Each row of the table corresponds to one of 12 films with (110) faces and gives its band gap and ionisation energy. The values were calculated with HSE06@PBE using GPAW 26.7.0. The calculations start from crystal structures that had previously been relaxed with PBEsol.

```
crystal        crystal structure    film  band gap (eV)  ionisation energy (eV)
In2TeS(110)               Pmn2_1   7.8 Å          1.280                    5.75
InP(110)             zinc blende  16.6 Å          1.681                    5.56
GaSb(110)            zinc blende   4.3 Å          1.522                    5.11
BeSnP2(110)                I-42d   9.5 Å          1.052                    5.61
GaAlN2(110)               P4/mmm   6.2 Å          1.569                    5.03
CsSrCl3(110)                Cmcm   8.3 Å          6.106                    7.86
HfNF(110)           half-Heusler  16.3 Å          4.349                    5.78
Rb2IBr(110)               P4/mmm  14.2 Å          5.025                    6.45
AlGa2Sb3(110)             C222_1  11.6 Å          0.861                    4.75
GeSnO4(110)               I4_1md   6.9 Å          3.311                    9.26
ZnSe(110)            zinc blende  15.9 Å          2.645                    6.33
CsKS(110)           half-Heusler  10.9 Å          2.644                    3.87
```

Among the crystals listed, the highest ionisation energy belongs to GeSnO4(110) (9.26 eV) and the lowest ionisation energy to CsKS(110) (3.87 eV). The band gaps and ionisation energies in the table broadly rise together, so that a crystal with a larger band gap usually also has a higher ionisation energy. One departure from this trend is CsKS(110): its band gap of 2.644 eV is larger than that of BeSnP2(110) (1.052 eV), yet its ionisation energy, 3.87 eV, is lower than the 5.61 eV of BeSnP2(110). Splitting the table into the 3 crystals that contain gallium and all others gives mean ionisation energies of 4.96 eV and 6.27 eV, respectively.